The following table gives calculated values for 9 cadmium-doped crystals: the substitution energy and change in volume per atom, obtained with PBEsol in GPAW.

| crystal | crystal structure | defect | substitution energy (eV) | change in volume (%) |
|---|---|---|---|---|
| Li | hcp | Cd-doped, cell of 48 atoms | -0.678 | -1.324 |
| TlMo3Te3 | P6_3/m | Cd-doped, cell of 28 atoms | 0.693 | -0.503 |
| In3SbAs2 | Cm | Cd-doped, cell of 24 atoms | 0.597 | -0.496 |
| ZrAl2 | P6_3/mmc | Cd-doped, cell of 36 atoms | 0.659 | 0.625 |
| NaZnH3 | cubic perovskite | Cd-doped, cell of 40 atoms | 2.741 | 0.746 |
| Nb3Ga | Pm-3n | Cd-doped, cell of 32 atoms | 1.378 | 0.898 |
| Na2S | Pnma | Cd-doped, cell of 24 atoms | 2.018 | 1.119 |
| NaScO2 | R-3m | Cd-doped, +4.5% biaxial strain in the (0001) plane, cell of 28 atoms | 3.217 | 1.591 |
| GaB2As3 | P3m1 | Cd-doped, cell of 48 atoms | 0.741 | 2.544 |

Crystals with a larger change in volume per atom tend to have a higher substitution energy as well, though not without exception. The trend does not hold for Cd-doped GaB2As3 and Cd-doped NaZnH3. Although Cd-doped GaB2As3 has the larger change in volume per atom, 2.544 % compared with 0.746 %, its substitution energy of 0.741 eV is lower than that of Cd-doped NaZnH3, 2.741 eV. Among the crystals, 3 contain sodium. Their mean substitution energy is 2.659 eV, while the other crystals have a mean of 0.565 eV. Defect energies here are for neutral defects, with atoms exchanged with the pure elements.